Computed Debye temperature, maximum zone-centre phonon frequency without LO shift and elastic constant C12 for a set of crystals that contain vanadium

This section reports the Debye temperature, maximum zone-centre phonon frequency without LO shift and elastic constant C12 of 15 crystals that contain vanadium. The values were calculated with VASP 6.6.1, using PBEsol.

```
crystal               elastic Debye temperature (K)  max. phonon at Γ, no LO shift (cm⁻¹)  C12 (GPa)
VH2 (fluorite)                                818.0                               1383.23        130
LaVBN (P4/nmm)                                449.1                               1021.81        158
Li2NbVO6 (R-3)                                754.7                                866.03         58
V2AlC (R-3m)                                  568.8                                736.04         85
VWC2 (P-3m1)                                  692.0                                702.65        150
V2SnC (P6_3/mmc)                              469.8                                695.43         60
VAl3 (I4/mmm)                                 707.6                                391.91        101
VCr (CsCl type)                               425.7                                324.45        157
V2In (I4/mmm)                                 454.1                                297.33        119
VPtSi (half-Heusler)                          309.7                                291.88        168
VFeSb (half-Heusler)                          376.3                                283.39        113
NbV2W (Heusler)                               273.4                                272.15        172
ZrV2 (cubic Laves)                            194.2                                259.33        139
VMn (CsCl type)                               602.3                                257.58        133
VNiAs (half-Heusler)                          334.8                                252.94        135
```

Of the crystals listed, VH2 has the highest Debye temperature, 818.0 K, and ZrV2 has the lowest Debye temperature, 194.2 K. In general, the maximum zone-centre phonon frequency without LO shift is higher where the Debye temperature is higher.

Compare VAl3 and LaVBN: the Debye temperature is higher for VAl3 (707.6 K against 449.1 K), whereas the maximum zone-centre phonon frequency without LO shift of VAl3 is lower (391.91 cm⁻¹ against 1021.81 cm⁻¹). This does not follow the tendency. A further exception is found for VMn and VCr: VMn has the higher Debye temperature (602.3 K against 425.7 K), yet its maximum zone-centre phonon frequency without LO shift is lower than that of VCr (257.58 cm⁻¹ against 324.45 cm⁻¹). The Debye temperature hardly distinguishes LaVBN from V2In, at 449.1 K and 454.1 K, whereas their maximum zone-centre phonon frequencies without LO shift differ markedly, 1021.81 cm⁻¹ against 297.33 cm⁻¹.